Overview of mean nearest-neighbour distance and density in crystals that contain germanium

We ran LAK calculations in VASP 6.6.1 for 7 crystals that contain germanium, and the table shows the resulting mean nearest-neighbour distance and density. Keep in mind that the mean atomic mass comes from the chemical formula, not from the calculations.

| crystal | mean atomic mass (u) | mean nearest-neighbour distance (Å) | density (g/cm³) |
|---|---|---|---|
| NiIrGe2 (Pmc2_1) | 99 | 2.4280 | 10.9 |
| SiGe2Pb (Pmm2) | 95 | 2.5693 | 5.7 |
| Ti2TaPd3Ge3 (Amm2) | 90 | 2.5821 | 9.2 |
| TiPtSiGe (Pm) | 86 | 2.5560 | 8.7 |
| Zr3TaSi2Ge2 (Pm) | 82 | 2.6378 | 7.6 |
| CoGe (P6/mmm) | 66 | 2.4369 | 7.8 |
| GeSnO4 (Pnc2) | 43 | 1.9088 | 6.6 |

Among the crystals in the table, Zr3TaSi2Ge2 has the largest mean nearest-neighbour distance at 2.6378 Å, and GeSnO4 has the smallest at 1.9088 Å. In this table, mean nearest-neighbour distance and mean atomic mass do not appear to be related in any clear way. Similar mean nearest-neighbour distance does not guarantee similar mean atomic mass: NiIrGe2 has 2.4280 Å and 99 u, while CoGe has 2.4369 Å and 66 u.

Whether every crystal here can be made is beyond what these calculations show. Some exist only as computed structures.